For 12 films with (10-10) faces that contain oxygen, the surface energy and mean nearest-neighbour distance were calculated with MACE-MPA-0, using MACE. The results are given in the following table.

| crystal | crystal structure | film | surface energy (J/m²) | mean nearest-neighbour distance (Å) |
|---|---|---|---|---|
| AlInO3(10-10) | P6_3/mmc | 11.4 Å | 0.91 | 1.9287 |
| SiO2(10-10) | P3_121 | 7.2 Å | 2.28 | 1.5723 |
| AlInCu2O4(10-10) | P-3m1 | 5.3 Å | 0.56 | 1.8864 |
| MgZn5O6(10-10) | P31m | 14.8 Å | 0.93 | 1.9700 |
| ZrO(10-10) | P-62m | 16.7 Å | 0.79 | 2.2314 |
| Hf2CO(10-10) | R-3m | 3.8 Å | 2.12 | 2.1225 |
| CuO(10-10) | wurtzite | 5.3 Å | 0.41 | 1.8508 |
| LiAlO2(10-10) | R-3m | 8.2 Å | 3.13 | 1.8914 |
| AlAuO2(10-10) | P6_3/mmc | 7.6 Å | 0.83 | 1.9570 |
| MgO(10-10) | wurtzite | 8.6 Å | 1.30 | 1.9368 |
| ScAl2GaO6(10-10) | P-3m1 | 5.4 Å | 0.90 | 1.8673 |
| BaSr2O3(10-10) | P-3m1 | 9.6 Å | 1.20 | 2.4253 |

A plot of the surface energy against the mean nearest-neighbour distance for these crystals would show no clear trend.